### Defect formation energy and maximum atomic spin moment for a set of point defects in crystals that contain boron

This table gives the defect formation energy and maximum atomic spin moment of 8 point defects in crystals that contain boron, as obtained from PBEsol calculations carried out in Quantum ESPRESSO.

| crystal | crystal structure | defect | defect formation energy (eV) | max. spin moment of an atom (μB) |
|---|---|---|---|---|
| Al3BN4 | P-42m | Li interstitial, +2.4% biaxial strain in the (001) plane, cell of 33 atoms | 1.493 | 0.09 |
| AlBN2 | P3m1 | B vacancy, −1.6% biaxial strain in the (0001) plane, cell of 35 atoms | 7.013 | 0.14 |
| Al2BP3 | I-4m2 | P interstitial, cell of 31 atoms | 0.334 | 0.16 |
| Al3GaB2N6 | Cm | B vacancy (site 2 of 2), cell of 35 atoms | 7.059 | 0.25 |
| NbBO4 | I4_1/amd | Nb vacancy, cell of 35 atoms | 17.396 | 0.44 |
| MgTiB2O6 | R-3 | B vacancy, cell of 39 atoms | 10.486 | 0.50 |
| TaMnB4 | R3m | Ta-on-Mn antisite, +1% biaxial strain in the (0001) plane, cell of 24 atoms | -0.122 | 1.15 |
| Al2FeB6 | C2/m | B vacancy (site 1 of 3), cell of 26 atoms | 2.072 | 1.80 |

The maximum atomic spin moment does not follow the defect formation energy in any obvious way here.

The defects are neutral, and their energies refer to atoms exchanged with the pure elements.